This table lists the outward shift of the neighbours and maximum shift of a host atom of 8 point defects in crystals that contain molybdenum. All values were calculated with PBE+D3(BJ) in VASP.

```
crystal    crystal structure                                              defect  mean outward shift of neighbours (Å)  max. shift of a host atom (Å)
MoTeSe                 P-6m2  Se-on-Mo antisite (next to 6 Se), cell of 24 atoms                                   0.1                           0.17
MoSe2               P6_3/mmc                 Se-on-Mo antisite, cell of 24 atoms                                   0.1                           0.17
NbMoSe2S2               P3m1                        Nb vacancy, cell of 23 atoms                                   0.0                           0.14
NbW2MoSe8               Pmm2          Se vacancy (site 1 of 4), cell of 23 atoms                                  −0.1                           0.09
VWMo2S8                 Pmm2    S-on-Mo antisite (site 2 of 2), cell of 24 atoms                                   0.0                           0.09
WMoSeS3                 P3m1                         W vacancy, cell of 23 atoms                                   0.0                           0.08
W3MoSe7S                P3m1           W vacancy (site 1 of 3), cell of 35 atoms                                  −0.1                           0.07
Mo2SeS3                 P3m1           S vacancy (site 1 of 3), cell of 23 atoms                                   0.0                           0.04
```

The mean maximum shift of a host atom is 0.08 Å for the 5 crystals that contain sulfur. It is 0.14 Å for the others in the table. There is a trend here. As the maximum shift of a host atom goes up, the outward shift of the neighbours tends to go up too. Expect some exceptions. Not every pair follows the trend. For the Se vacancy in NbW2MoSe8 the maximum shift of a host atom is 0.09 Å and the outward shift of the neighbours is −0.1 Å. For the S vacancy in Mo2SeS3 they are 0.04 Å and 0.0 Å. So the Se vacancy in NbW2MoSe8 has the larger maximum shift of a host atom, but its outward shift of the neighbours is smaller.